Results for crystals of four elements: density and volume per atom

The density and volume per atom of 7 crystals of four elements are listed below. They were computed with UPET 0.3.1, using PET-OMat-S.

| crystal | density (g/cm³) | volume per atom (Å³) |
|---|---|---|
| LiIn2AgS4 (I-4) | 4.04 | 24.3 |
| NiAgAsCl (R3m) | 6.21 | 18.5 |
| Pd3Pt2Si3Ge2 (P3m1) | 9.06 | 17.2 |
| BaCaZr2O6 (Imm2) | 5.30 | 14.3 |
| LiNbMoO6 (R3) | 4.37 | 12.3 |
| HfTiFe2H2 (Amm2) | 9.09 | 10.4 |
| Co2NiPtB4 (Pm) | 9.98 | 8.6 |

The table shows an inverse link. A higher density mostly comes with a smaller volume per atom. NiAgAsCl does not fit the pattern when set beside LiNbMoO6. Its density is higher (6.21 g/cm³ against 4.37 g/cm³). Its volume per atom is larger (18.5 Å³ against 12.3 Å³). NiAgAsCl is denser than LiNbMoO6, although its volume per atom is larger. Its atoms are heavier on average: 69.2 u against 32.4 u. This explains the difference, since density is mean atomic mass over volume per atom. For Pd3Pt2Si3Ge2 and HfTiFe2H2, the density is nearly the same, 9.06 g/cm³ against 9.09 g/cm³. The volume per atom differs clearly, 17.2 Å³ against 10.4 Å³.